Below you'll find Debye temperature and minimum optical phonon frequency of 10 crystals that contain vanadium, as calculated with PET-OMat-S in UPET.

| crystal | elastic Debye temperature (K) | min. optical phonon at Γ (cm⁻¹) |
|---|---|---|
| ScHf2V (Pmm2) | 186.46 | 56 |
| ZrVCo4Si4 (C2/m) | 512.08 | 98 |
| HfVO4 (P-42_1m) | 559.40 | 99 |
| TaVRh2 (P4/mmm) | 365.59 | 106 |
| VW2N3 (Amm2) | 570.66 | 110 |
| HfVN2 (R3m) | 424.72 | 121 |
| VWSi2Ge2 (Cmmm) | 524.36 | 127 |
| NbVSi2 (R-3m) | 406.50 | 163 |
| VPtSi (half-Heusler) | 252.59 | 232 |
| VWN2 (Imm2) | 668.48 | 253 |

The highest minimum optical phonon frequency in the table belongs to VWN2 at 253 cm⁻¹, and the lowest to ScHf2V at 56 cm⁻¹. There's no obvious connection between Debye temperature and minimum optical phonon frequency in these numbers.